## Data memo: volume per atom and density of crystals that contain niobium

Calculations with PBE in VASP gave the volume per atom and density shown below for 9 crystals that contain niobium. The column for mean atomic mass follows directly from each formula and involves no calculation of the crystal.

```
crystal         structure  mean atomic mass (u)  volume per atom (Å³)  density (g/cm³)
NbC2                  P-1                    39                 10.67             6.07
NbPd3              I4/mmm                   103                 15.58            10.98
NbVTe3   cubic perovskite                   105                 31.53             5.55
NbSnSe4              P2/c                    88                 27.11             5.38
Nb3B5               P-43m                    42                 13.67             5.05
Ti2NbC3              Fmmm                    37                 12.80             4.86
NbSi               P4/mmm                    60                 15.61             6.43
Na2Nb2O            I4/mmm                    50                 19.35             4.25
ZrNbTe3             P-62m                   113                 34.91             5.39
```

Crystals with a higher mean atomic mass mostly have a larger volume per atom as well. Compare NbPd3 and Na2Nb2O. The mean atomic mass is 103 u for NbPd3 and 50 u for Na2Nb2O, and the volume per atom is 15.58 Å³ for NbPd3 and 19.35 Å³ for Na2Nb2O. The crystal with the higher mean atomic mass thus has the smaller volume per atom, against the tendency. The volume per atom ranges from 10.67 Å³ for NbC2 to 34.91 Å³ for ZrNbTe3. The mean atomic mass of NbPd3, 103 u, is close to that of NbVTe3, 105 u. Their volumes per atom differ clearly: 15.58 Å³ against 31.53 Å³. Expect slightly high volumes and slightly low densities from PBE, compared with measurement.